**Crystals of three elements: mean nearest-neighbour distance and density**

Using PET-MAD-S 1.6 in UPET 0.3.1, we calculated the mean nearest-neighbour distance and density of 10 crystals of three elements, and the results are listed below. For mean atomic mass, the formula is all that is needed, so this column is not a calculated property.

| crystal | mean atomic mass (u) | mean nearest-neighbour distance (Å) | density (g/cm³) |
|---|---|---|---|
| LiInF4 (Cmmm) | 32.96 | 1.99 | 4.53 |
| Si5Ge3C4 (Pm) | 33.86 | 1.93 | 4.13 |
| AlGa2N3 (R3) | 34.74 | 1.91 | 5.22 |
| Si4Ge3C (P3m1) | 42.78 | 2.21 | 3.86 |
| CaCd3O4 (Pm-3m) | 55.16 | 2.36 | 6.95 |
| GaInS3 (C2/m) | 56.14 | 2.34 | 4.27 |
| HfCo6Ge6 (P6/mmm) | 74.45 | 2.42 | 9.68 |
| Zr2Hf2N3 (R3m) | 83.06 | 2.26 | 10.15 |
| In3Sb2P (I4/mmm) | 103.16 | 2.82 | 6.66 |
| In2SbAs (P4/mmm) | 106.58 | 2.95 | 6.90 |

Crystals with a larger mean nearest-neighbour distance tend to have a higher mean atomic mass as well, though there are exceptions. Counterexample: LiInF4, mean nearest-neighbour distance 1.99 Å, mean atomic mass 32.96 u, against AlGa2N3, mean nearest-neighbour distance 1.91 Å, mean atomic mass 34.74 u. The mean nearest-neighbour distance is larger for LiInF4, the mean atomic mass lower. For mean nearest-neighbour distance, the extremes are In2SbAs (2.95 Å), with the largest value, and AlGa2N3 (1.91 Å), with the smallest value.